Each row gives the volume per atom and density of one of 13 crystals of two elements, as calculated with PBEsol in the unnamed code.

```
crystal            volume per atom (Å³)  density (g/cm³)
SnSb (Pmma)                       27.58              7.2
CaCd2 (P6/mmm)                    24.86              5.9
AlIn3 (I4/mmm)                    23.50              6.6
ThAl2 (P6/mmm)                    22.78              6.9
Si3As4 (P31c)                     22.68              4.0
ZrSe (WC type)                    19.42              7.3
SiGe (Iba2)                       19.27              4.3
PtGe (I-4m2)                      16.73             13.3
TiAu (WC type)                    16.59             12.3
ZnAu (CsCl type)                  15.31             14.2
Mo5Ge3 (P6_3/mcm)                 14.98              9.7
MnPt (CsCl type)                  14.56             14.3
HfMn2 (P6_3/mmc)                  13.49             11.8
```

Of all entries, MnPt has the highest density, at 14.3 g/cm³, and Si3As4 the lowest, at 4.0 g/cm³. The tendency is clear but not strict: a larger volume per atom usually means a lower density. The tendency fails for SnSb and Si3As4. Although SnSb has the larger volume per atom (27.58 Å³ against 22.68 Å³), its density is higher (7.2 g/cm³ against 4.0 g/cm³). Why is SnSb denser than Si3As4 despite more volume per atom? Its mean atomic mass is higher (120.23 u against 54.85 u), and this accounts for the difference. ThAl2 has a larger volume per atom than SiGe (22.78 Å³ against 19.27 Å³), yet a higher density (6.9 g/cm³ against 4.3 g/cm³). This pair is a further exception.